### A table of maximum atomic spin moment, volume per atom and band gap on the k-point mesh for crystals that contain oxygen

Below are the maximum atomic spin moment, volume per atom and band gap on the k-point mesh of 11 crystals that contain oxygen. They come from PBE+U calculations in VASP. Gaps under 0.1 eV are given as zero.

```json
[
  {"crystal": "La3GdCl4O4", "structure": "Pmm2", "max. spin moment of an atom (μB)": 6.84, "volume per atom (Å³)": 19.37, "gap on the k-point mesh (eV)": 4.16},
  {"crystal": "Ba2ScMn3O8", "structure": "P4/mmm", "max. spin moment of an atom (μB)": 4.12, "volume per atom (Å³)": 12.83, "gap on the k-point mesh (eV)": 0.00},
  {"crystal": "VMn3P4O16", "structure": "Pm", "max. spin moment of an atom (μB)": 4.56, "volume per atom (Å³)": 12.19, "gap on the k-point mesh (eV)": 0.22},
  {"crystal": "K2V2Sb2O7", "structure": "P-3m1", "max. spin moment of an atom (μB)": 1.83, "volume per atom (Å³)": 20.20, "gap on the k-point mesh (eV)": 1.81},
  {"crystal": "V4Co2O9F3", "structure": "C2", "max. spin moment of an atom (μB)": 2.68, "volume per atom (Å³)": 11.07, "gap on the k-point mesh (eV)": 1.12},
  {"crystal": "Cs2VO3F", "structure": "Pnma", "max. spin moment of an atom (μB)": 0.00, "volume per atom (Å³)": 23.72, "gap on the k-point mesh (eV)": 3.76},
  {"crystal": "Sr3CrMoO7", "structure": "I4mm", "max. spin moment of an atom (μB)": 2.87, "volume per atom (Å³)": 13.72, "gap on the k-point mesh (eV)": 1.44},
  {"crystal": "Ca3TiMn2O9", "structure": "P-3m1", "max. spin moment of an atom (μB)": 2.94, "volume per atom (Å³)": 11.48, "gap on the k-point mesh (eV)": 1.43},
  {"crystal": "Sr6Gd2In4O15", "structure": "C2", "max. spin moment of an atom (μB)": 6.84, "volume per atom (Å³)": 16.65, "gap on the k-point mesh (eV)": 1.88},
  {"crystal": "K2La2Mn3O10", "structure": "I4/mmm", "max. spin moment of an atom (μB)": 3.30, "volume per atom (Å³)": 12.87, "gap on the k-point mesh (eV)": 0.00},
  {"crystal": "NiPbO3", "structure": "R3c", "max. spin moment of an atom (μB)": 1.76, "volume per atom (Å³)": 12.30, "gap on the k-point mesh (eV)": 0.38}
]
```

Crystals with a larger volume per atom tend to have a larger band gap on the k-point mesh. An exception is K2La2Mn3O10. Its volume per atom of 12.87 Å³ is larger than the 11.48 Å³ of Ca3TiMn2O9. Its band gap on the k-point mesh of 0.00 eV is smaller than the 1.43 eV of Ca3TiMn2O9. Ba2ScMn3O8 and V4Co2O9F3 also break the trend. Ba2ScMn3O8 has the larger volume per atom (12.83 Å³ vs. 11.07 Å³), yet its band gap on the k-point mesh is smaller than that of V4Co2O9F3 (0.00 eV vs. 1.12 eV). For the 4 crystals that contain manganese, the volume per atom averages 12.34 Å³. The remaining crystals average 16.72 Å³. The volume per atom ranges from 11.07 Å³ for V4Co2O9F3 to 23.72 Å³ for Cs2VO3F.